Calculated band gap, volume per atom and maximum zone-centre phonon frequency without LO shift for crystals that contain gallium

Calculations with PBE+D3 in VASP 6.6.1 were carried out for 9 crystals that contain gallium, and the resulting band gap, volume per atom and maximum zone-centre phonon frequency without LO shift are collected in the table. No calculation is needed for the mean atomic mass, which is fixed by the formula of each crystal.

```
crystal             band gap (eV)  mean atomic mass (u)  volume per atom (Å³)  max. phonon at Γ, no LO shift (cm⁻¹)
GaSb (zinc blende)           0.00                  95.7                 29.38                                214.22
GaInSe2 (P6_3mc)             0.31                  85.6                 27.50                                262.35
GaSe (P-6m2)                 0.72                  74.3                 25.03                                301.41
GaInS2 (P6_3mc)              0.93                  62.2                 24.25                                319.93
GaP (zinc blende)            1.62                  50.3                 20.46                                350.54
GaAlAs2 (P-4m2)              0.97                  61.6                 23.20                                364.83
CaLiGaAs2 (P3m1)             0.00                  53.3                 21.09                                371.98
GaAlP2 (P-4m2)               1.60                  39.7                 20.51                                432.91
GaInCu2O4 (P-3m1)            0.37                  47.0                 12.62                                702.64
```

Of all entries, GaInCu2O4 has the highest maximum zone-centre phonon frequency without LO shift, at 702.64 cm⁻¹, while GaSb has the lowest maximum zone-centre phonon frequency without LO shift, at 214.22 cm⁻¹. Mean atomic mass and maximum zone-centre phonon frequency without LO shift run roughly against each other: the crystals with a higher mean atomic mass mostly have a lower maximum zone-centre phonon frequency without LO shift. An exception is found for GaAlAs2 and GaP: GaAlAs2 has the higher mean atomic mass of the two (61.6 u against 50.3 u), yet its maximum zone-centre phonon frequency without LO shift is higher (364.83 cm⁻¹ against 350.54 cm⁻¹).

It should be kept in mind that PBE+D3 usually underestimates band gaps compared with measurement.